We list 12 point defects in crystals that contain gallium in the table below. Each row shows the maximum gap near the Fermi level, maximum shift of a host atom and defect formation energy of one crystal. These values were computed with PBEsol in Quantum ESPRESSO 7.5.

| crystal | crystal structure | defect | max. gap near the Fermi level (eV) | max. shift of a host atom (Å) | defect formation energy (eV) |
|---|---|---|---|---|---|
| GaIn3P4 | P-43m | In-on-Ga antisite, cell of 32 atoms | 0.787 | 0.15 | 0.306 |
| GaCuO2 | P6_3/mmc | Li interstitial, cell of 33 atoms | 0.723 | 0.27 | 0.739 |
| GaInN2 | R3m | N vacancy (next to 1 Ga and 3 In), cell of 27 atoms | 1.380 | 0.18 | 1.448 |
| AlGaInN3 | P3m1 | Ga-on-Al antisite (site 2 of 2), cell of 36 atoms | 0.748 | 0.05 | 1.666 |
| Al2GaInO6 | R3 | O interstitial, cell of 41 atoms | 2.856 | 0.77 | 2.536 |
| GaAlP2 | R3m | P vacancy (next to 1 Al and 3 Ga), +4.5% biaxial strain in the (0001) plane, cell of 27 atoms | 0.746 | 0.54 | 3.572 |
| Al3Ga2P5 | Cm | P vacancy (site 1 of 5), cell of 29 atoms | 0.831 | 0.28 | 3.744 |
| AlGaInP3 | Imm2 | In vacancy, cell of 29 atoms | 1.118 | 0.44 | 3.851 |
| Ga3InP4 | R3m | Ga vacancy (site 3 of 3), cell of 31 atoms | 0.924 | 0.25 | 4.151 |
| Al2GaP3 | P3m1 | Al vacancy (site 1 of 2), cell of 23 atoms | 1.092 | 0.14 | 4.872 |
| MgAlGaO4 | Imma | O vacancy (next to 2 Al, 1 Ga and 1 Mg), cell of 27 atoms | 2.254 | 0.39 | 6.080 |
| MgGa2O4 | spinel | Mg vacancy, cell of 27 atoms | 2.841 | 0.12 | 8.920 |

Among these crystals, the maximum shift of a host atom is largest for the O interstitial in Al2GaInO6 (0.77 Å). It is smallest for the Ga-on-Al antisite in AlGaInN3 (0.05 Å). In this table, the maximum shift of a host atom and the maximum gap near the Fermi level show no clear relation. The defect energies are for neutral defects. The atoms involved are exchanged with the pure elements.